## Computed density and maximum atomic spin moment for crystals that contain iron

For 8 crystals that contain iron, the table gives the density and maximum atomic spin moment obtained from PBE calculations in VASP 6.6.1.

```
crystal         structure  density (g/cm³)  max. spin moment of an atom (μB)
FeCo                 Amm2             8.35                             2.691
Fe2CoPt              Cmmm            11.86                             2.723
FeCoNiPd             P31m             9.36                             2.930
Fe3NiAg2Pt6          C2/m            15.01                             3.249
FeCo2Se4             C2/m             6.98                             2.142
Mn2Fe3               C2/m             8.24                             2.097
TiFeSn       half-Heusler             6.73                             1.639
Fe2Ni8PdPt             Pm            10.26                             2.951
```

- Among these crystals, Fe3NiAg2Pt6 has the largest maximum atomic spin moment, at 3.249 μB, while TiFeSn has the smallest, at 1.639 μB.
- The density and the maximum atomic spin moment tend to rise together: crystals with a higher density mostly show a larger maximum atomic spin moment.
- Compare Fe2CoPt and FeCoNiPd. Although the density of Fe2CoPt is higher (11.86 g/cm³ against 9.36 g/cm³), its maximum atomic spin moment (2.723 μB) is smaller than the 2.930 μB of FeCoNiPd.
- Averaged over the 3 crystals that contain nickel, the maximum atomic spin moment comes to 3.043 μB. For the others the mean is 2.258 μB.